**Crystals that contain thorium, with minimum direct gap, elastic constant C11 and minimum optical phonon frequency**

Each of the 10 crystals that contain thorium in this table has its minimum direct gap, elastic constant C11 and minimum optical phonon frequency given, calculated with PBEsol in the unnamed plane-wave code.

\begin{tabular}{lrrr}
\hline
crystal & minimum direct gap (eV) & C11 (GPa) & min. optical phonon at Γ (cm⁻¹) \\
\hline
ThSO (P4/nmm) & 0.9 & 251 & 94.57 \\
ThNiSn (half-Heusler) & 0.3 & 234 & 148.11 \\
ThSeO (P4/nmm) & 0.6 & 229 & 91.17 \\
Th2SeN2 (I4/mmm) & 1.8 & 208 & 60.68 \\
ThPtSn (half-Heusler) & 0.8 & 201 & 113.11 \\
ThPdSn (half-Heusler) & 0.4 & 187 & 133.01 \\
Th2AsIO2 (P4mm) & 0.2 & 163 & 69.69 \\
ThNa2F6 (P-62m) & 6.7 & 72 & -50.50 \\
ThK2F6 (P-62m) & 6.6 & 69 & 58.55 \\
ThRb2F6 (P-62m) & 6.5 & 68 & 46.03 \\
\hline
\end{tabular}

Crystals with a higher elastic constant C11 mostly have a higher minimum optical phonon frequency too. ThSeO and ThPdSn go against this. ThSeO has the higher elastic constant C11, 229 GPa to 187 GPa, while its minimum optical phonon frequency of 91.17 cm⁻¹ is lower than the 133.01 cm⁻¹ of ThPdSn. Split the table: 3 crystals contain fluorine. Their mean elastic constant C11 is 70 GPa, against 210 GPa for the rest.

The negative entries in the phonon table are not errors. They stand for imaginary frequencies, and an imaginary frequency means the structure is not stable in the form given.